The rows hold 13 crystals of space group Cm that contain sulfur. Their volume per atom and band gap are calculated values, obtained with PBEsol in GPAW 26.7.0. Unlike the other values, mean atomic mass is taken directly from the formula.

```
crystal,volume per atom (Å³),mean atomic mass (u),band gap (eV)
MgZn2CdS4,21.347,49.5,1.90
Na3Y3Se5S,24.383,63.6,1.77
ZnBeTeS,20.320,58.5,1.63
ZnCd4S5,23.416,67.5,1.12
AlGaSeS2,19.811,48.0,1.05
Bi4Te3S3,29.103,131.5,0.47
Zr2Hf2SeS7,22.727,70.2,0.22
Ge4TeSeS2,21.741,70.2,0.20
Sn3TeSeS,26.757,99.1,0.00
CuAgGeS3,19.802,56.7,0.00
Zr4TeSe2S5,23.953,67.6,0.00
Hg4Se3S,28.153,133.9,0.00
CoNiSnS4,17.761,52.1,0.00
```

Bi4Te3S3 has the largest volume per atom in the table, 29.103 Å³. CoNiSnS4 has the smallest volume per atom, 17.761 Å³. Mean atomic mass and volume per atom go together, as a rule. A higher mean atomic mass mostly comes with a larger volume per atom. Exceptions exist. Take Ge4TeSeS2: its mean atomic mass, 70.2 u, is higher than that of Na3Y3Se5S, 63.6 u. Yet its volume per atom, 21.741 Å³, is smaller than that of Na3Y3Se5S, 24.383 Å³.